Table of lattice parameter a and shear modulus for crystals of space group P31m that contain arsenic

Calculated values of lattice parameter a and shear modulus are tabulated for 7 crystals of space group P31m that contain arsenic. The method is SevenNet-0 and the program SevenNet.

| crystal | a (Å) | shear modulus (GPa) |
|---|---|---|
| Al5GaAs3P3 | 6.88 | 34 |
| In6SbAs2P3 | 7.50 | 18 |
| In6Sb2AsP3 | 7.58 | 14 |
| Al3In3SbAs3P2 | 7.28 | 23 |
| Al3GaB2As6 | 6.59 | 32 |
| Al3In3Sb2As3P | 7.45 | 19 |
| Al3Ga2BAs6 | 6.82 | 30 |

The largest lattice parameter a belongs to In6Sb2AsP3 (7.58 Å) and the smallest to Al3GaB2As6 (6.59 Å). On the whole, the lattice parameter a is smaller where the shear modulus is higher. Al5GaAs3P3 and Al3GaB2As6 go against this: Al5GaAs3P3 has the higher shear modulus (34 GPa against 32 GPa), yet its lattice parameter a is larger (6.88 Å against 6.59 Å).